### Density, product of resistivity and mean free path and basal-plane Drude plasma energy of crystals that contain ruthenium

The density, product of resistivity and mean free path and basal-plane Drude plasma energy of 8 crystals that contain ruthenium were calculated with r2SCAN, using the unnamed code, and are collected in the table.

| crystal | structure | density (g/cm³) | resistivity × mean free path (×10⁻¹⁶ Ω m²) | basal-plane Drude plasma energy (eV) |
|---|---|---|---|---|
| IrRu | P-3m1 | 17.57 | 5.2 | 8.53 |
| NbPtRu2 | P4/mmm | 13.78 | 8.3 | 6.35 |
| AlRu3W2 | P4/mmm | 13.55 | 7.1 | 7.10 |
| TaAlCoRu | P4mm | 11.08 | 15.1 | 4.22 |
| Ru3MoSi2 | P4/mmm | 9.65 | 10.9 | 6.59 |
| NbAlRhRu | P4mm | 9.25 | 11.0 | 5.04 |
| Al2CoRu | P4/mmm | 7.19 | 10.5 | 5.65 |
| Ti2AlRu | P3m1 | 5.90 | 11.8 | 4.26 |

Crystals with a larger product of resistivity and mean free path tend to have a lower basal-plane Drude plasma energy. The tendency does not hold for Ru3MoSi2 relative to NbPtRu2: with 10.9 ×10⁻¹⁶ Ω m² against 8.3 ×10⁻¹⁶ Ω m², Ru3MoSi2 has the larger product of resistivity and mean free path, but its basal-plane Drude plasma energy of 6.59 eV is higher than that of NbPtRu2, 6.35 eV. Separating the 5 crystals that contain aluminium from the others gives mean product of resistivity and mean free path values of 11.1 ×10⁻¹⁶ Ω m² and 8.1 ×10⁻¹⁶ Ω m², respectively.